## Calculated effective electron mass, volume per atom and minimum direct gap for crystals of four elements

Listed below are 9 crystals of four elements together with their effective electron mass, volume per atom and minimum direct gap, each obtained from a PBEsol calculation in GPAW 26.7.0.

```
crystal,structure,electron mass (mₑ),volume per atom (Å³),minimum direct gap (eV)
Cs2Ge2I3Br3,Cm,0.107,37.51,0.5
MgZnSeS,R3m,0.149,22.51,1.9
Mg5HgTe5S,Cm,0.151,31.42,1.5
Al2GaInSe6,Pm,0.195,25.83,0.8
Na2ZnSiO4,C222_1,0.417,12.82,3.3
YAgSO,Pmm2,0.581,17.85,1.1
CsZnPS4,I-4,1.383,29.07,2.6
WPb2TeO8,I-4,1.397,14.82,2.4
CaMgC2O6,R-3,1.750,10.64,5.5
```

- The volume per atom ranges from 10.64 Å³ for CaMgC2O6 up to 37.51 Å³ for Cs2Ge2I3Br3.
- Crystals with a larger minimum direct gap tend, on the whole, to have a smaller volume per atom.
- CsZnPS4 and YAgSO illustrate an exception: the minimum direct gap of CsZnPS4 (2.6 eV) is larger than that of YAgSO (1.1 eV), but the volume per atom of CsZnPS4 (29.07 Å³) is larger than that of YAgSO (17.85 Å³).
- Mg5HgTe5S and Al2GaInSe6 also run against the tendency, in that the larger minimum direct gap belongs to Mg5HgTe5S (1.5 eV, against 0.8 eV for Al2GaInSe6), while the volume per atom of Mg5HgTe5S, 31.42 Å³, is larger than the 25.83 Å³ found for Al2GaInSe6.
- If the table is divided according to whether the crystals contain oxygen, the 4 that do have a mean volume per atom of 14.03 Å³ and the rest 29.27 Å³.